# Computed maximum zone-centre phonon frequency without LO shift, volume per atom and formation energy for crystals of the CsCl type that contain platinum

Take 6 crystals of the CsCl type that contain platinum. Their maximum zone-centre phonon frequency without LO shift, volume per atom and formation energy, as listed below, were obtained from MACE-MPA-0 calculations in MACE. The mean atomic mass is not a calculated result. It follows directly from the formula.

| crystal | max. phonon at Γ, no LO shift (cm⁻¹) | mean atomic mass (u) | volume per atom (Å³) | formation energy (eV/atom) |
|---|---|---|---|---|
| NbPt | 25 | 143.99 | 17.4 | −0.3197 |
| ZrPt | 88 | 143.15 | 19.0 | −0.9239 |
| ScPt | 147 | 120.02 | 17.9 | −1.2322 |
| FePt | 154 | 125.46 | 14.5 | −0.0732 |
| CoPt | 173 | 127.01 | 13.7 | 0.0794 |
| AlPt | 189 | 111.03 | 14.6 | −0.9264 |

ZrPt has the largest volume per atom here, 19.0 Å³. CoPt has the smallest, 13.7 Å³. Put the formation energy next to the volume per atom. Where the formation energy is higher, the volume per atom is mostly smaller. NbPt and AlPt break the pattern. The formation energy of NbPt is higher: −0.3197 eV/atom against −0.9264 eV/atom. But its volume per atom is larger: 17.4 Å³ against 14.6 Å³. ZrPt and AlPt almost match in formation energy: −0.9239 eV/atom against −0.9264 eV/atom. In volume per atom they differ clearly: 19.0 Å³ against 14.6 Å³.